### Longitudinal speed of sound and Young's modulus across crystals that contain germanium

Here we have 11 crystals that contain germanium, and for each one the table lists the longitudinal speed of sound and Young's modulus, which we calculated with PBE in VASP 6.6.1.

| crystal | longitudinal speed of sound (km/s) | Young's modulus (GPa) |
|---|---|---|
| Ti2GeO6 (C2) | 3.336 | 30 |
| SiGeSnO6 (P1) | 3.864 | 49 |
| ZnGeAs2 (R3m) | 4.304 | 71 |
| Ca6Ge2SO (Fm-3m) | 5.592 | 79 |
| Ca3GeN (Pm-3m) | 5.880 | 92 |
| Ge2SeS (R-3m) | 4.947 | 110 |
| TiTaGe2 (Amm2) | 4.632 | 114 |
| In2SiGeO7 (Cm) | 6.181 | 134 |
| Ru4Si3Ge (R3) | 6.157 | 246 |
| GeC (zinc blende) | 7.989 | 343 |
| GeC3 (P-4m2) | 10.319 | 521 |

Among these crystals, GeC3 has the highest Young's modulus, 521 GPa, while Ti2GeO6 has the lowest, 30 GPa. If you sort by longitudinal speed of sound, you'll see that the Young's modulus mostly goes up along with it, so a higher longitudinal speed of sound tends to come with a higher Young's modulus. Not every crystal fits, though. Ca6Ge2SO has a longitudinal speed of sound of 5.592 km/s against 4.632 km/s for TiTaGe2, but its Young's modulus, at 79 GPa, is lower than the 114 GPa of TiTaGe2. Take the 4 crystals that contain oxygen. Their mean Young's modulus is 73 GPa. For the remaining crystals it's 214 GPa.

These calculations do not settle whether the crystals can be made. Some of them have only ever existed on paper.